### Crystals of three elements compared by volume per atom and net spin moment per atom

Below are the volume per atom and net spin moment per atom of 10 crystals of three elements. They come from PBE calculations in VASP.

| crystal | structure | volume per atom (Å³) | net moment per atom (μB) |
|---|---|---|---|
| CrSi3P3 | P2_1 | 17.3 | 0.00 |
| LaMn2Rh | Ama2 | 18.5 | 0.00 |
| Li8CoS6 | P6_3cm | 17.8 | 0.29 |
| Hf4NiIr | F-43m | 18.8 | 0.00 |
| EuTa2O6 | P4/mmm | 14.0 | 0.76 |
| Hf9FeMo4 | P6_3/mmc | 19.6 | 0.00 |
| MnFePt2 | P4/mmm | 14.5 | 1.90 |
| La5In11Ni6 | Cmmm | 22.3 | 0.00 |
| Mn3As2P10 | P2_1/c | 15.6 | 0.20 |
| Sc4CrB3 | P6_3/mmc | 16.7 | 0.00 |

The volume per atom is largest for La5In11Ni6, at 22.3 Å³, and smallest for EuTa2O6, at 14.0 Å³. Volume per atom and net spin moment per atom mostly run in opposite directions. A larger volume per atom usually comes with a smaller net spin moment per atom. Li8CoS6 and Sc4CrB3 go against this trend. The volume per atom of Li8CoS6 is larger (17.8 Å³ against 16.7 Å³). Yet its net spin moment per atom is larger: 0.29 μB against 0.00 μB. PBE usually gives volumes slightly larger than measured. Densities are therefore slightly too low.